For 12 sheets that contain chlorine we have calculated the electron affinity, minimum direct gap and ionisation energy with LDA, using VASP 6.6.1, and the results are collected in the following table. The geometry of each crystal comes from an earlier relaxation with PBE+D3(BJ), which is a different method from the one used here.

| crystal | form | electron affinity (eV) | minimum direct gap (eV) | ionisation energy (eV) |
|---|---|---|---|---|
| LuYCl6 | 4 layers | 3.765 | 4.59 | 8.322 |
| CuTe2Cl | 2 layers | 4.695 | 0.71 | 5.309 |
| NaBiCl4 | single layer | 5.083 | 2.89 | 7.752 |
| NaNbCl6 | 2 layers | 5.602 | 2.16 | 7.766 |
| MgCdCl4 | single layer | 4.024 | 4.12 | 8.138 |
| In2NCl | 2 layers | 5.106 | 0.96 | 6.068 |
| Bi2PICl2 | 2 layers | 4.364 | 1.04 | 5.328 |
| BiClO | 2 layers | 5.159 | 3.03 | 7.698 |
| NbS2Cl2 | 2 layers | 4.305 | 1.43 | 5.734 |
| AlAgCl4 | 2 layers | 3.837 | 3.00 | 6.686 |
| Re3Se4Cl | 2 layers | 5.423 | 1.21 | 6.452 |
| CdCl2 | 2 layers | 4.694 | 3.46 | 8.153 |

Of all the crystals in the table, LuYCl6 has the largest minimum direct gap, 4.59 eV, and CuTe2Cl the smallest, 0.71 eV. On the whole, the ionisation energy is higher where the minimum direct gap is larger. This is a tendency, not a strict law. BiClO is an exception: its minimum direct gap is larger than that of NaNbCl6 (3.03 eV against 2.16 eV), yet its ionisation energy is lower, 7.698 eV against 7.766 eV.